Here we present mean nearest-neighbour distance and density for 15 crystals of space group P-6m2, all calculated with PET-OMat-S in UPET.

| crystal | mean nearest-neighbour distance (Å) | density (g/cm³) |
|---|---|---|
| Na6GeS | 2.95 | 1.94 |
| BaSrZr2S6 | 2.74 | 3.93 |
| Ru4Mo | 2.68 | 11.73 |
| NiPd2IrGe2 | 2.52 | 11.63 |
| FeCo2Pd | 2.51 | 9.43 |
| InNi2Cu | 2.51 | 7.92 |
| Cr3Fe3Sn2 | 2.50 | 8.29 |
| Cd3BiAs2N | 2.49 | 6.17 |
| Fe7Ru | 2.44 | 9.46 |
| Li6SbN | 2.25 | 2.52 |
| ZrTa4N5 | 2.23 | 13.14 |
| Ti6CrAlC4 | 2.23 | 4.62 |
| Ti6CrSiC4 | 2.21 | 4.75 |
| Ta2NbC3 | 2.15 | 10.23 |
| MgBC | 1.93 | 2.96 |

We find no clear connection between the mean nearest-neighbour distance and the density in this set. The mean nearest-neighbour distance ranges from 1.93 Å for MgBC to 2.95 Å for Na6GeS.